We calculated the minimum direct gap and effective electron mass of 9 crystals of space group Amm2 that contain oxygen with PBEsol, running the calculations in CP2K. The table gathers the results. Before these calculations, the crystal structures had been relaxed with a different method, r2SCAN. The mean atomic mass in the table is not a result of the calculations. It follows directly from the chemical formula.

| crystal | minimum direct gap (eV) | electron mass (mₑ) | mean atomic mass (u) |
|---|---|---|---|
| ZrHf3O8 | 4.569 | 0.887 | 63 |
| Hf3SnO8 | 3.084 | 0.522 | 65 |
| ZrSiGe2O6 | 2.999 | 0.467 | 36 |
| ZnCdSi4O10 | 3.312 | 0.409 | 28 |
| ZrSiSn2O6 | 1.887 | 0.311 | 45 |
| ZrSiPb2O6 | 2.119 | 0.275 | 63 |
| BaSn2PbO6 | 1.580 | 0.221 | 68 |
| ZnCdGe4O10 | 1.766 | 0.211 | 39 |
| KYSn2O6 | 2.006 | 0.208 | 46 |

There is a tendency here, though not a strict law. A larger minimum direct gap generally goes with a larger effective electron mass. KYSn2O6 and BaSn2PbO6 run against this tendency. KYSn2O6 has the larger minimum direct gap of the two (2.006 eV and 1.580 eV), while its effective electron mass is smaller (0.208 mₑ and 0.221 mₑ). Of all the crystals listed, ZrHf3O8 has the largest effective electron mass and KYSn2O6 the smallest effective electron mass, with 0.887 mₑ and 0.208 mₑ.